Results: volume per atom and density of crystals that contain boron

This section reports the volume per atom and density of 13 crystals that contain boron. The values were calculated with MACE, using MACE-MPA-0. The mean atomic mass listed for each crystal is fixed by its formula rather than computed.

| crystal | structure | volume per atom (Å³) | mean atomic mass (u) | density (g/cm³) |
|---|---|---|---|---|
| GdB12 | Fm-3m | 8.2 | 22.1 | 4.483 |
| AlB2P3 | I-4m2 | 14.1 | 23.6 | 2.772 |
| TiB | Pnma | 10.5 | 29.3 | 4.650 |
| TaB | Cmcm | 11.3 | 95.9 | 14.035 |
| CsBe2BO3F2 | R32 | 14.5 | 27.5 | 3.142 |
| Ga2BAs3 | P3m1 | 20.5 | 62.5 | 5.057 |
| YScB4 | Pmmm | 10.9 | 29.5 | 4.484 |
| AlBSb2 | R3m | 23.9 | 70.3 | 4.891 |
| CrBO3 | R-3c | 9.0 | 22.2 | 4.085 |
| GaInBN3 | P3m1 | 10.9 | 39.6 | 6.016 |
| Al3In2BN6 | P3m1 | 11.6 | 33.8 | 4.849 |
| AlInB2O6 | R-3 | 9.4 | 25.9 | 4.569 |
| B6O | R-3m | 7.2 | 11.6 | 2.648 |

The mean atomic masses roughly follow the densities, with the higher mean atomic masses found mostly among the crystals of higher density. A counterexample is GdB12, whose density (4.483 g/cm³) is higher than that of AlB2P3 (2.772 g/cm³) but whose mean atomic mass (22.1 u) is lower than the value for AlB2P3 (23.6 u). Although the atoms of AlB2P3 are heavier, it is the less dense of the two, because they take up more room: 14.1 Å³ per atom against 8.2 Å³ for GdB12. The density hardly distinguishes AlBSb2 from Al3In2BN6, at 4.891 g/cm³ and 4.849 g/cm³, whereas their mean atomic masses differ markedly, 70.3 u against 33.8 u. The densities range from 2.648 g/cm³ for B6O to 14.035 g/cm³ for TaB.